### Ionisation energy, electron affinity and minimum direct gap of films with (110) faces that contain iodine

The table lists ionisation energy, electron affinity and minimum direct gap for 8 films with (110) faces that contain iodine. All values were calculated with r2SCAN in VASP 6.6.1.

| crystal | crystal structure | film | ionisation energy (eV) | electron affinity (eV) | minimum direct gap (eV) |
|---|---|---|---|---|---|
| CuI(110) | zinc blende | 10.5 Å | 4.8 | 2.80 | 2.02 |
| CsTlICl(110) | P4mm | 6.8 Å | 5.2 | 1.31 | 3.88 |
| Cs2IBr(110) | P4/mmm | 6.2 Å | 5.4 | 0.98 | 4.41 |
| Rb2ICl(110) | P4/mmm | 11.7 Å | 5.5 | 1.17 | 4.37 |
| TlI(110) | CsCl type | 5.9 Å | 5.8 | 3.37 | 2.82 |
| NaI(110) | rock salt | 11.3 Å | 5.8 | 1.92 | 3.92 |
| RbKIBr(110) | P4/mmm | 10.4 Å | 6.0 | 1.24 | 4.75 |
| TlPbI3(110) | Cmcm | 13.1 Å | 6.2 | 3.49 | 2.69 |

The minimum direct gap is largest for RbKIBr(110) (4.75 eV) and smallest for CuI(110) (2.02 eV). Where the minimum direct gap is larger, the electron affinity is mostly smaller. Compare TlI(110) and CuI(110). For TlI(110), the minimum direct gap is 2.82 eV, for CuI(110) it is 2.02 eV. So the minimum direct gap of TlI(110) is larger. But the electron affinity of TlI(110), 3.37 eV, is larger than that of CuI(110), 2.80 eV.